Calculated formation energy and mean nearest-neighbour distance for crystals that contain hafnium

Each row of the table is one of 14 crystals that contain hafnium, and the columns give the formation energy and mean nearest-neighbour distance. All values come from calculations with r2SCAN, run in VASP.

```
crystal                formation energy (eV/atom)  mean nearest-neighbour distance (Å)
HfCoSb (half-Heusler)                      0.3150                                2.700
CaHf2PbO6 (I-42m)                         −3.2691                                2.165
HfO2 (Pca2_1)                             −3.9070                                2.052
HfO2 (Fd-3m)                              −3.5258                                1.936
ZrHfTi2N4 (P4/mmm)                        −1.9364                                2.192
HfZn4SnO8 (P2/m)                          −2.1366                                1.960
HfTiW2Si4 (Pmm2)                          −0.2015                                2.576
HfSi2Ge4SnO16 (Cm)                        −2.2971                                1.862
Zr2HfMoN4 (Pmm2)                          −1.5707                                2.208
HfTiSe4 (Imma)                            −1.4100                                2.594
Cs2HfI3Br3 (R3m)                          −1.8321                                3.002
HfTi2WSi4 (Pm)                            −0.5811                                2.486
Zr3Hf3C2N4 (Pm)                           −1.7502                                2.273
HfNb5N6 (C2/m)                            −1.3505                                2.184
```

The mean nearest-neighbour distance ranges from 1.862 Å for HfSi2Ge4SnO16 to 3.002 Å for Cs2HfI3Br3. There is a tendency, with some exceptions, for the formation energy to be higher in crystals where the mean nearest-neighbour distance is larger. Cs2HfI3Br3 and HfTi2WSi4 go against this tendency. The mean nearest-neighbour distance of Cs2HfI3Br3 (3.002 Å) is larger than that of HfTi2WSi4 (2.486 Å), yet its formation energy (−1.8321 eV/atom) is lower than the formation energy of HfTi2WSi4 (−0.5811 eV/atom). CaHf2PbO6 and Zr2HfMoN4 are a useful pair to compare. Their mean nearest-neighbour distance is nearly equal, 2.165 Å and 2.208 Å, while the formation energy differs clearly, −3.2691 eV/atom and −1.5707 eV/atom.